Listed below are 6 crystals that contain tin, each with its volume per atom and maximum atomic spin moment, all calculated with LDA as implemented in VASP 6.6.1.

\begin{tabular}{lrrr}
\hline
crystal & structure & volume per atom (Å³) & max. spin moment of an atom (μB) \\
\hline
TiMn2SnO6 & R3 & 10.63 & 4.11 \\
Mn3Fe3Sn2 & P-6m2 & 12.78 & 1.70 \\
Co3Cu3Sn2 & R3m & 13.89 & 1.25 \\
CoSn & CsCl type & 14.53 & 0.37 \\
TiNiSn & Amm2 & 15.76 & 0.24 \\
Mn2Al2SnPb & P4mm & 16.81 & 1.59 \\
\hline
\end{tabular}

Crystals with a larger maximum atomic spin moment tend, on the whole, to have a smaller volume per atom. Mn2Al2SnPb departs from this tendency. Its maximum atomic spin moment is larger than that of CoSn (1.59 μB against 0.37 μB), yet its volume per atom is larger (16.81 Å³ against 14.53 Å³). The volume per atom ranges from 10.63 Å³ for TiMn2SnO6 to 16.81 Å³ for Mn2Al2SnPb.